The following table gathers calculated density and volume per atom for 8 crystals of two elements. The calculations were performed in VASP 6.6.1 at the SCAN+rVV10 level. It should be borne in mind that the mean atomic mass follows from the formula rather than from the calculations.

```
crystal               density (g/cm³)  volume per atom (Å³)  mean atomic mass (u)
Te2C (CdI2 type)                 7.11                20.816                    89
Al2Ir (antifluorite)             8.33                16.356                    82
SrO (rock salt)                  5.04                17.061                    52
W4C3 (Cmmm)                     16.51                11.084                   110
AlN (rock salt)                  4.18                 8.148                    20
CuPt3 (P4/mmm)                  19.43                13.864                   162
CoSn2 (I4/mcm)                   9.24                17.743                    99
CdSe (zinc blende)               5.60                28.396                    96
```

Knowing the density of a crystal in this set would tell one little about its volume per atom. In g/cm³, the density is 1.6605 times the ratio of the mean atomic mass in u to the volume per atom in Å³. No crystal in the table exceeds CdSe in volume per atom (28.396 Å³), and none falls below AlN (8.148 Å³).